The mean nearest-neighbour distance and density of crystals that contain lead

Calculations with rSCAN in GPAW 26.7.0 gave the mean nearest-neighbour distance and density of 9 crystals that contain lead. The table below shows the results.

| crystal | mean nearest-neighbour distance (Å) | density (g/cm³) |
|---|---|---|
| AgPb3 (Fm-3m) | 3.303 | 10.919 |
| PbSe (rock salt) | 3.087 | 8.073 |
| Ba3PbO (Pm-3m) | 2.983 | 6.306 |
| MgSnPbS3 (P3m1) | 2.793 | 5.379 |
| GePb (zinc blende) | 2.746 | 7.291 |
| HgPbS2 (P3m1) | 2.636 | 6.423 |
| Cu2PbS2 (I4/mmm) | 2.544 | 7.391 |
| AlPbS2F (P4/mmm) | 2.328 | 6.036 |
| BaPbO3 (cubic perovskite) | 2.319 | 8.292 |

Among these crystals, the mean nearest-neighbour distance is largest for AgPb3 and smallest for BaPbO3. The values are 3.303 Å and 2.319 Å. The density does not follow the mean nearest-neighbour distance in any clear way here. The mean nearest-neighbour distance is almost equal for AlPbS2F (2.328 Å) and BaPbO3 (2.319 Å). The density is not: 6.036 g/cm³ against 8.292 g/cm³.